Crystals that contain barium compared by static permittivity and volume per atom

Below, static permittivity and volume per atom for 6 crystals that contain barium. All of it was calculated in VASP at the PBE+D3(BJ) level.

| crystal | static relative permittivity | volume per atom (Å³) |
|---|---|---|
| BaCl2 (P-62m) | 11.8 | 29.22 |
| BaCl2 (fluorite) | 7.6 | 32.78 |
| BaI2 (Pnma) | 11.4 | 41.17 |
| BaI2 (CdI2 type) | 6.1 | 50.18 |
| BaCl2 (CdI2 type) | 6.4 | 35.47 |
| BaCl2 (Pnma) | 10.4 | 29.42 |

Volume per atom and static permittivity roughly move against each other: where the volume per atom is larger, the static permittivity is mostly lower. The trend fails for BaI2 (Pnma) and BaCl2 (fluorite). BaI2 (Pnma) leads in volume per atom, 41.17 Å³ to 32.78 Å³, and yet its static permittivity of 11.4 is higher than the 7.6 of BaCl2 (fluorite). Looking at static permittivity, the range runs from 6.1 for BaI2 (CdI2 type) up to 11.8 for BaCl2 (P-62m).